## Maximum shift of a host atom, defect formation energy and density of states near the Fermi level for a set of point defects in crystals that contain tin

The table lists the maximum shift of a host atom, defect formation energy and density of states near the Fermi level of 10 point defects in crystals that contain tin, calculated with PBEsol in GPAW 26.7.0.

| crystal | crystal structure | defect | max. shift of a host atom (Å) | defect formation energy (eV) | DOS within 0.4 eV of the Fermi level (states/eV per atom) |
|---|---|---|---|---|---|
| SiGe4Sn | P3m1 | Ge-on-Si antisite, cell of 24 atoms | 0.0 | -0.1 | 0.085 |
| Si7Ge3Sn2 | P3m1 | Ge-on-Si antisite (site 7 of 7), cell of 36 atoms | 0.1 | -0.1 | 0.129 |
| SiGeSn | P3m1 | Sn-on-Si antisite (next to 4 Sn), cell of 24 atoms | 0.2 | 0.1 | 0.070 |
| GeSn2C | R3m | Sn-on-Ge antisite, cell of 28 atoms | 0.1 | 0.7 | 0.233 |
| FeRu2Sn | Heusler | Fe-on-Sn antisite, cell of 32 atoms | 0.1 | 1.1 | 0.819 |
| Si4Ge5Sn | R3m | Ge vacancy (site 3 of 5), cell of 29 atoms | 2.1 | 1.3 | 0.207 |
| SiGe2Sn | R3m | Ge vacancy (next to 3 Si and 1 Sn), cell of 27 atoms | 2.2 | 1.4 | 0.239 |
| Si4Ge3Sn | P3m1 | Si vacancy (site 4 of 4), cell of 31 atoms | 0.5 | 2.3 | 0.184 |
| Ge6SnC | P3m1 | Sn vacancy, cell of 31 atoms | 0.6 | 3.4 | 0.186 |
| Si6GeSn2C7 | P3m1 | Si vacancy (site 1 of 6), cell of 47 atoms | 0.3 | 6.8 | 0.191 |

Maximum shift of a host atom and defect formation energy tend to rise together, with a larger maximum shift of a host atom mostly paired with a higher defect formation energy. Compare the Ge vacancy in Si4Ge5Sn with the Si vacancy in Si6GeSn2C7: maximum shift of a host atom 2.1 Å against 0.3 Å, defect formation energy 1.3 eV against 6.8 eV. The maximum shift of a host atom of the Ge vacancy in Si4Ge5Sn is larger, and still its defect formation energy is lower. The Sn-on-Si antisite in SiGeSn is a further exception: its maximum shift of a host atom is larger than that of the Fe-on-Sn antisite in FeRu2Sn (0.2 Å against 0.1 Å), yet its defect formation energy is lower (0.1 eV against 1.1 eV). The mean defect formation energy is 3.6 eV among the 3 crystals that contain carbon and 0.9 eV among the rest. Only neutral defects are considered, and atoms added or removed are exchanged with the pure elements.